For 12 crystals of space group P-42_1m that contain oxygen, I calculated the volume per atom, band gap and density with PBEsol as implemented in Quantum ESPRESSO 7.5. The results are collected in the following table.

| crystal | volume per atom (Å³) | band gap (eV) | density (g/cm³) |
|---|---|---|---|
| La2Si3N4O3 | 12.840 | 2.8 | 5.0 |
| LiMnPO4 | 12.566 | 2.2 | 3.0 |
| HfSnO4 | 12.369 | 2.6 | 8.1 |
| RuPbO4 | 12.342 | 0.0 | 8.3 |
| HfNbO4 | 12.078 | 0.0 | 7.7 |
| Ta2PdO6 | 11.899 | 0.0 | 8.8 |
| MgTa2O6 | 11.535 | 3.2 | 7.7 |
| HfTiO4 | 11.391 | 2.4 | 7.1 |
| HfVO4 | 11.003 | 0.0 | 7.4 |
| TiRuO4 | 10.334 | 0.0 | 5.7 |
| HfSiO4 | 10.065 | 3.1 | 7.4 |
| TiVO4 | 9.998 | 0.0 | 4.5 |

- The density and the volume per atom do not appear to be related in any clear way here.
- I obtain the density as the mean atomic mass (in u) over the volume per atom (in Å³), times 1.6605 to convert to g/cm³.
- The density ranges from 3.0 g/cm³ for LiMnPO4 to 8.8 g/cm³ for Ta2PdO6.